Mean nearest-neighbour distance and density of states near the Fermi level for a set of crystals of space group I4/mmm that contain aluminium

For 7 crystals of space group I4/mmm that contain aluminium, the mean nearest-neighbour distance and density of states near the Fermi level were calculated with LDA. The calculations were run in CP2K, and the results are collected in the table below.

\begin{tabular}{lrr}
\hline
crystal & mean nearest-neighbour distance (Å) & DOS within 0.2 eV of the Fermi level (states/eV per atom) \\
\hline
Al2SeO2 & 2.1099 & 0.13 \\
Al4Cu & 2.6545 & 0.34 \\
Al3Cu & 2.7206 & 0.34 \\
TiAl3 & 2.6636 & 0.41 \\
Al3In & 2.9417 & 0.44 \\
ZrAl8 & 2.7994 & 0.48 \\
TiAl2 & 2.7495 & 0.49 \\
\hline
\end{tabular}

The table shows a tendency for the density of states near the Fermi level to grow as the mean nearest-neighbour distance grows. Al3In and TiAl2 run against this tendency. Al3In has the larger mean nearest-neighbour distance (2.9417 Å against 2.7495 Å), yet its density of states near the Fermi level is lower (0.44 states/eV per atom against 0.49 states/eV per atom).